We calculated the band gaps of 12 crystals that contain aluminium with PBE0@PBE, using GPAW 26.7.0, and the results are collected in the table. The geometry of each crystal comes from an earlier relaxation with r2SCAN. Unlike the other columns, the mean atomic mass needs no calculation beyond the chemical formula.

```
crystal        structure  mean atomic mass (u)  band gap (eV)
Al4As3P               Cm                  45.5           3.04
Al3SbAs2            P3m1                  58.8           1.72
Li5AlO4             Pmmn                  12.6           7.55
AlPO4             P3_121                  20.3           8.51
AlGa2Sb2As          Imm2                  80.8           1.49
SrZrAl2O6            R32                  32.9           6.11
Al2In3Sb5           Imm2                 100.7           1.42
YAlGa2N4             I-4                  38.9           3.88
Al2Ga2InSb4As         C2                  87.0           1.50
AlSbAs2           Pmn2_1                  74.6           1.85
AlGa2BN4              Pm                  29.2           4.49
Al3Ga2InAs5P          Cm                  61.7           2.43
```

The band gap and the mean atomic mass tend to run against each other. Where the band gap is larger, the mean atomic mass is mostly lower. AlPO4 does not fit this tendency: its band gap is larger than that of Li5AlO4 (8.51 eV against 7.55 eV), yet its mean atomic mass is higher (20.3 u against 12.6 u). The band gap spans from 1.42 eV for Al2In3Sb5 up to 8.51 eV for AlPO4. Averaged over the 3 crystals that contain oxygen, the band gap comes to 7.39 eV. For the remaining crystals the mean is 2.42 eV.